Computed ionisation energy and band gap of films with (010) faces

The table holds calculated ionisation energy and band gap. It covers 10 films with (010) faces. The method is HSE06@PBE, and the program is GPAW. The structures used here come from an earlier relaxation with r2SCAN.

| crystal | crystal structure | film | ionisation energy (eV) | band gap (eV) |
|---|---|---|---|---|
| GaIn2P3(010) | Imm2 | 6.1 Å | 5.4 | 1.26 |
| Al4SbAs3(010) | Cm | 10.3 Å | 5.5 | 1.32 |
| BaSnS2(010) | P2_1/c | 6.0 Å | 4.4 | 2.81 |
| ZnCdSe2(010) | Pmc2_1 | 21.6 Å | 6.2 | 1.94 |
| Cd2HgTe2S(010) | Imm2 | 6.7 Å | 5.6 | 1.47 |
| GaAlN2(010) | Cm | 7.9 Å | 6.6 | 3.47 |
| MgCdHgTe3(010) | Imm2 | 6.9 Å | 5.7 | 2.03 |
| Ag2S(010) | Cmcm | 13.9 Å | 6.7 | 2.44 |
| KClO3(010) | P2_1/m | 14.0 Å | 7.8 | 6.85 |
| YNbO4(010) | C2/c | 5.5 Å | 8.3 | 5.95 |

The band gaps mostly follow the ionisation energies. A crystal with a higher ionisation energy usually has a larger band gap. Compare ZnCdSe2(010) with BaSnS2(010). The ionisation energy of ZnCdSe2(010), 6.2 eV, is higher than the 4.4 eV of BaSnS2(010). The band gap of ZnCdSe2(010), 1.94 eV, is smaller than the 2.81 eV of BaSnS2(010). This goes against the tendency. The band gap ranges from 1.26 eV for GaIn2P3(010) to 6.85 eV for KClO3(010).